I calculated the electron affinity, ionisation energy and band gap of 7 films that contain sulfur with PBEsol, running GPAW 26.7.0 with local orbitals, and set out the values in the table below. The geometries come from an earlier relaxation with r2SCAN.

| crystal | crystal structure | film | electron affinity (eV) | ionisation energy (eV) | band gap (eV) |
|---|---|---|---|---|---|
| Cd2SeS(100) | Pmn2_1 | 4.2 Å | 3.72 | 5.90 | 2.2 |
| Zn2BeS3(11-20) | P3m1 | 7.3 Å | 3.27 | 6.27 | 3.0 |
| Pb3Se2S(11-20) | P-3m1 | 4.3 Å | 3.08 | 4.63 | 1.6 |
| CdS(11-20) | wurtzite | 10.3 Å | 4.42 | 6.13 | 1.7 |
| Cd3SeS2(100) | Imm2 | 8.4 Å | 4.40 | 5.97 | 1.6 |
| BaMoS4(001) | I4_1/a | 12.2 Å | 4.67 | 5.79 | 1.1 |
| ZnGa2S4(101) | I-42m | 9.3 Å | 4.20 | 6.24 | 2.0 |

No crystal in the table exceeds Zn2BeS3(11-20) in band gap (3.0 eV), and none falls below BaMoS4(001) (1.1 eV). I find that band gap and ionisation energy tend to rise together: where the band gap is larger, the ionisation energy is usually higher as well. A counterexample: Cd2SeS(100) (band gap 2.2 eV, ionisation energy 5.90 eV) and CdS(11-20) (band gap 1.7 eV, ionisation energy 6.13 eV). The band gap of Cd2SeS(100) is larger, yet its ionisation energy is lower.